### Crystals with the spinel structure, calculated lattice parameter a and minimum optical phonon frequency

For 17 crystals with the spinel structure, lattice parameter a and minimum optical phonon frequency were calculated with MACE-MPA-0 using MACE. The results are tabulated below.

```
crystal    a (Å)  min. optical phonon at Γ (cm⁻¹)
ZnAl2O4    8.178                              179
ZnCr2O4    8.469                              156
MnGa2O4    8.593                              119
SiSn2N4    8.656                               90
Cu2SnO4    8.680                               56
Ga2CdO4    8.728                              122
PdRh2O4    8.794                               86
MgIn2O4    9.035                               76
ZnIn2O4    9.046                               74
Sc2CdO4    9.065                              114
CrIn2O4    9.150                               72
In2CdO4    9.320                               79
MgCr2S4   10.200                              118
ZnFe2Se4  10.235                               77
LiTi2Se4  10.743                              −36
CuRh2Te4  11.065                               64
La2CdS4   11.790                               23
```

The lattice parameter a and the minimum optical phonon frequency largely run against each other: a larger lattice parameter a usually comes with a lower minimum optical phonon frequency. One exception is MgCr2S4 compared with Cu2SnO4: its lattice parameter a is larger (10.200 Å against 8.680 Å), but its minimum optical phonon frequency is higher (118 cm⁻¹ against 56 cm⁻¹). Of the crystals listed, 11 contain oxygen. Their mean minimum optical phonon frequency is 103 cm⁻¹, compared with 56 cm⁻¹ for the others. The minimum optical phonon frequency ranges from −36 cm⁻¹ for LiTi2Se4 to 179 cm⁻¹ for ZnAl2O4. Negative frequencies in the table denote imaginary modes, so the structure is not stable in this form.